Calculated Young's modulus and density of states near the Fermi level for crystals of two elements

This table lists Young's modulus and density of states near the Fermi level for 10 crystals of two elements, all calculated with RPBE in SIESTA.

```
crystal,structure,Young's modulus (GPa),DOS within 0.2 eV of the Fermi level (states/eV per atom)
MgCd3,P-6m2,29.58,0.37
Al2Co,I4/mmm,168.13,0.52
TiC,P6_3/mmc,205.66,0.12
NiSi2,fluorite,122.90,0.31
MgPb3,P-6m2,19.14,0.49
AlRu,CsCl type,266.63,0.83
ScAl,CsCl type,101.29,0.43
AlCo,CsCl type,259.82,0.46
ScCd,CsCl type,86.55,1.08
ScAg,CsCl type,91.26,0.88
```

Of all the crystals listed, ScCd comes out with the highest density of states near the Fermi level, 1.08 states/eV per atom, while TiC has the lowest, 0.12 states/eV per atom. As far as this table goes, density of states near the Fermi level and Young's modulus look unrelated. Averaged over the 3 crystals that contain scandium, density of states near the Fermi level comes to 0.80 states/eV per atom. For all the others it's 0.44 states/eV per atom.